Effective electron mass and formation energy for a set of crystals of space group P3m1 that contain oxygen

This table holds the effective electron mass and formation energy of 10 crystals of space group P3m1 that contain oxygen. All values were computed in SIESTA at the PBE level.

| crystal | electron mass (mₑ) | formation energy (eV/atom) |
|---|---|---|
| MgZn5O6 | 0.193 | −1.785 |
| BaSrCaMgSn2O8 | 0.357 | −2.218 |
| ZrHfSnO6 | 0.663 | −2.748 |
| ScGa2InO6 | 0.227 | −2.206 |
| BaSrCaMgSi2O8 | 0.413 | −3.025 |
| La2LuYO6 | 1.112 | −3.480 |
| YGaO3 | 0.251 | −2.667 |
| MgBeO2 | 0.541 | −2.517 |
| YScAl2O6 | 0.434 | −2.953 |
| MgZnSnO3 | 0.331 | −1.635 |

In most cases a crystal whose formation energy is higher than another's has an effective electron mass that is smaller. BaSrCaMgSn2O8 and YGaO3 go the other way. Although the formation energy of BaSrCaMgSn2O8 is higher (−2.218 eV/atom versus −2.667 eV/atom), its effective electron mass of 0.357 mₑ is larger than the 0.251 mₑ found for YGaO3. Split by whether they contain yttrium, the crystals give mean formation energies of −3.033 eV/atom (the 3 that do) and −2.305 eV/atom (the rest). A calculation of this type cannot show that a crystal can be made. Several of the crystals here are so far only on paper.